Table of densities of states near the Fermi level for crystals of space group P3m1

Calculations with r2SCAN in GPAW yield the densities of states near the Fermi level of the 6 crystals of space group P3m1 in the table. Structural relaxation had been carried out separately, with rVV10. No calculation is needed for the mean atomic mass, which follows from the formula.

<table>
<tr><th>crystal</th><th>DOS within 0.2 eV of the Fermi level (states/eV per atom)</th><th>mean atomic mass (u)</th></tr>
<tr><td>Re2TeS3</td><td>0.58</td><td>99.4</td></tr>
<tr><td>ScGaGe2Te5</td><td>0.38</td><td>99.8</td></tr>
<tr><td>Si3GeSnC3</td><td>0.19</td><td>39.0</td></tr>
<tr><td>NbSi3Ge2C2</td><td>0.35</td><td>43.3</td></tr>
<tr><td>TaSi3Ge2C2</td><td>0.34</td><td>54.3</td></tr>
<tr><td>HfSi3Ge2C2</td><td>0.28</td><td>54.0</td></tr>
</table>

Of the crystals listed, Re2TeS3 has the highest density of states near the Fermi level, at 0.58 states/eV per atom, and Si3GeSnC3 the lowest density of states near the Fermi level, at 0.19 states/eV per atom. Crystals with a higher density of states near the Fermi level tend to have a higher mean atomic mass as well. An exception is Re2TeS3: its density of states near the Fermi level is higher than that of ScGaGe2Te5 (0.58 states/eV per atom against 0.38 states/eV per atom), yet its mean atomic mass is lower (99.4 u against 99.8 u).